The table below lists the distance to the site's neighbours and change in volume per atom of 16 point defects in crystals that contain lead, all calculated with PBE in CP2K 2026.2.

```
crystal    crystal structure                                                               defect  mean distance to neighbours (Å)  change in volume (%)
SnPb2O4             P4_2/mbc                                           Bi-doped, cell of 28 atoms                           2.2875                 3.019
Ge7Pb                   P3m1                                            P-doped, cell of 32 atoms                           2.5038                −0.128
SiGe2Pb                  R3m                                           Al-doped, cell of 28 atoms                           2.5559                 0.220
ZrTiPb2O6               P4mm                                                              16.7% P                           2.5762                19.409
NbPbS2              P6_3/mmc                                                               25% Se                           2.6052                 3.078
Si3Pb                    R3m                                                             4.76% As                           2.6493                 0.903
PbF2                fluorite                                           Si-doped, cell of 24 atoms                           2.7207                 4.196
Pb2TeS                  R-3m  C-doped, −1.5% biaxial strain in the (0001) plane, cell of 28 atoms                           2.7291                −2.318
SnPb4S5                 Immm                                                               25% Li                           2.8656                −7.789
PbS                rock salt                                           In-doped, cell of 32 atoms                           2.9282                −0.841
PbSe               rock salt                                                             6.25% Bi                           3.0491                −0.220
Pb3TeS2                P-3m1                                           As-doped, cell of 24 atoms                           3.0636                −2.443
PbS2                    Ibam                        25% In, +1% biaxial strain in the (100) plane                           3.0891                −0.785
SnPb3S4               P4/mmm                                                               25% Bi                           3.1069                 7.168
Ta3Pb                  Pm-3n                                                             16.7% Nb                           3.1401                 0.153
CdPbTe2                 R-3m                                                               25% Bi                           3.1860                 2.434
```

CdPbTe2 with 25% Bi has the largest distance to the site's neighbours in the table, at 3.1860 Å. The smallest distance to the site's neighbours belongs to Bi-doped SnPb2O4, at 2.2875 Å. If you sort the crystals by change in volume per atom, the distance to the site's neighbours jumps around without any clear trend.